A survey of change in volume per atom and maximum gap near the Fermi level in titanium-doped crystals

The table below lists the change in volume per atom and maximum gap near the Fermi level of 13 titanium-doped crystals, all calculated with PBE in the unnamed code.

\begin{tabular}{lrrrr}
\hline
crystal & crystal structure & defect & change in volume (\%) & max. gap near the Fermi level (eV) \\
\hline
VCu3S4 & P-43m & Ti-doped, cell of 32 atoms & 1.1 & 1.024 \\
Y2Si2O7 & C2/m & Ti-doped, cell of 44 atoms & -2.3 & 3.280 \\
SrFe2P4O14 & P-1 & Ti-doped, cell of 42 atoms & 0.5 & 0.861 \\
Na3ScCl6 & P2\_1/c & Ti-doped, cell of 40 atoms & -0.6 & 2.769 \\
V2ZnO6 & C2 & Ti-doped, cell of 36 atoms & 2.3 & 2.343 \\
ZrCdSeC & P3m1 & Ti-doped, cell of 36 atoms & -0.8 & 0.916 \\
TaNbO5 & Immm & Ti-doped, cell of 28 atoms & -0.7 & 1.921 \\
Sc4AlInN6 & C2/m & Ti-doped, cell of 24 atoms & -1.8 & 0.749 \\
YScInN3 & P3m1 & Ti-doped, cell of 24 atoms & -2.9 & 1.055 \\
Al2In3N5 & R3m & Ti-doped, cell of 40 atoms & -0.9 & 0.312 \\
Sc2Si2O7 & C2/m & Ti-doped, cell of 55 atoms & -0.5 & 3.327 \\
Y2ScInN4 & I-4m2 & Ti-doped, cell of 32 atoms & -1.6 & 0.851 \\
Na3SbSeS3 & R3m & Ti-doped, cell of 32 atoms & -2.1 & 1.565 \\
\hline
\end{tabular}

No clear connection between the maximum gap near the Fermi level and the change in volume per atom emerges from these data.